### Band gap and volume per atom for a set of crystals that contain silicon

All values in the table below are results of calculations with HSEsol+SOC in the unnamed code. They give the band gap and volume per atom of 8 crystals that contain silicon.

| crystal | band gap (eV) | volume per atom (Å³) |
|---|---|---|
| TiPtSiGe (Pmn2_1) | 0.00 | 15.505 |
| PdPtSiGe (Pmn2_1) | 0.00 | 15.104 |
| NiPtSiGe (Pmn2_1) | 0.00 | 13.806 |
| TiNb2SiC4 (P3m1) | 0.00 | 12.554 |
| SiGe4SnN8 (Pm) | 3.56 | 12.356 |
| Si2Ge3SnN8 (Pm) | 3.89 | 12.083 |
| Si3Ge2SnN8 (Pm) | 4.21 | 11.764 |
| Si5SnN8 (Pm) | 4.63 | 11.129 |

A larger volume per atom goes, as a rule, with a smaller band gap. Of the crystals listed, 4 contain tin. Their mean band gap is 4.07 eV, while that of the others is 0.00 eV.